### Effective electron mass and minimum direct gap across crystals of space group P3m1

The table below collects the effective electron mass and minimum direct gap for 14 crystals of space group P3m1, computed with GLLB-SC in GPAW. For the structures, we used ones already relaxed with PBE, a separate method from the one used here. As for the mean atomic mass, that's read straight off the formula rather than computed.

```
crystal    electron mass (mₑ)  minimum direct gap (eV)  mean atomic mass (u)
Zn3CdS4                  0.19                     2.80                  54.6
ZrSi5C6                  0.45                     1.56                  25.3
BeCd2SeS2                0.19                     2.08                  62.8
ZnCd3Se4                 0.10                     1.36                  89.8
Al2GaP3                  0.36                     3.19                  36.1
ZnBeCdS3                 0.23                     3.15                  47.2
Be3HgS4                  0.42                     2.00                  44.5
ScAlGaN3                 0.55                     3.66                  30.6
MgZnSe2                  0.16                     2.78                  61.9
Si4SnC5                  0.38                     3.15                  29.1
Al2GaSb3                 0.06                     0.80                  81.5
HfSi7C8                  0.65                     1.99                  29.4
ScGaIn2N4                0.18                     1.71                  50.0
Al2GaAs3                 0.09                     1.68                  58.1
```

Most of the time, the crystal with the larger effective electron mass is the one with the lower mean atomic mass. One exception is BeCd2SeS2 against Al2GaAs3: BeCd2SeS2 has the larger effective electron mass (0.19 mₑ against 0.09 mₑ), yet its mean atomic mass is higher, 62.8 u against 58.1 u.

Next, ScAlGaN3 and Si4SnC5 give us one more exception. Even though ScAlGaN3 has the larger effective electron mass (0.55 mₑ, compared with 0.38 mₑ for Si4SnC5), the mean atomic mass of ScAlGaN3 is higher, at 30.6 u against 29.1 u. The 3 crystals that contain silicon have a mean effective electron mass of 0.49 mₑ, and the rest a mean of 0.23 mₑ. Here is a group trend. Moving one element down its column of the periodic table, the effective electron mass drops each time: Al2GaP3 0.36 mₑ, Al2GaAs3 0.09 mₑ, Al2GaSb3 0.06 mₑ. If we look down the effective electron mass column, HfSi7C8 has the largest effective electron mass, 0.65 mₑ, while Al2GaSb3 has the smallest effective electron mass, 0.06 mₑ.